Using Quantum ESPRESSO 7.5 with rev-vdW-DF2, the formation energy, minimum direct gap and lattice parameter a were calculated for 8 crystals of space group P3m1, and the results are gathered in the table. Note on the columns: the mean atomic mass is derived from the formula, not from the calculations. These calculations cannot show whether all of the crystals here can be made, and a few of them exist only on paper so far.

\begin{tabular}{lrrrr}
\hline
crystal & formation energy (eV/atom) & minimum direct gap (eV) & mean atomic mass (u) & a (Å) \\
\hline
HgPb2I6 & -0.7748 & 1.47 & 152.93 & 4.47 \\
AlInTeSe & -0.4365 & 0.34 & 87.09 & 4.06 \\
TiAsI & -0.7497 & 0.76 & 83.23 & 3.75 \\
Ga4TeSe3 & -0.4798 & 0.35 & 80.43 & 3.87 \\
GeBi2Sb2S7 & -0.3936 & 0.45 & 79.88 & 3.95 \\
Hf2PtSn2S10 & -0.9855 & 1.34 & 74.01 & 3.63 \\
Ga3In5S8 & -0.6242 & 0.65 & 64.98 & 3.78 \\
AlSiPS & -0.5761 & 1.95 & 29.53 & 3.57 \\
\hline
\end{tabular}

Among these crystals, HgPb2I6 has the largest lattice parameter a at 4.47 Å, while AlSiPS has the smallest at 3.57 Å. Broadly, crystals with a higher mean atomic mass also tend to have a larger lattice parameter a. Still, there are departures from the trend, such as TiAsI and GeBi2Sb2S7. Here TiAsI has the higher mean atomic mass, at 83.23 u against 79.88 u, while its lattice parameter a is smaller, at 3.75 Å against 3.95 Å. Of the crystals in the table, 4 contain sulfur. Their mean lattice parameter a is 3.73 Å, against 4.04 Å for the others.